**Crystals that contain tin and their elastic constant C12 and estimated Vickers hardness**

The elastic constant C12 and estimated Vickers hardness of 8 crystals that contain tin were computed with MACE-MPA-0 in MACE. The table collects the results.

```
crystal    structure  C12 (GPa)  estimated Vickers hardness (GPa)
SiGeSn2        P-4m2         38                              3.56
Ge4Sn            R3m         43                              4.45
SiSn        wurtzite         52                              4.04
Sn3N4         P6_3/m        103                              5.53
SnC      zinc blende        118                              7.29
Ge5SnN8         R-3m        118                             19.38
Si3SnC4        P-43m        123                             17.54
GeSnC3           R3m        138                              7.87
```

The elastic constant C12 is highest for GeSnC3 and lowest for SiGeSn2. The elastic constant C12 tends to be higher in crystals whose estimated Vickers hardness is higher. An exception is Ge5SnN8. Its estimated Vickers hardness is higher than that of GeSnC3 (19.38 GPa against 7.87 GPa), but its elastic constant C12 is lower: 118 GPa against 138 GPa. The mean elastic constant C12 is 126 GPa over the 3 crystals that contain carbon and 71 GPa over the remaining ones.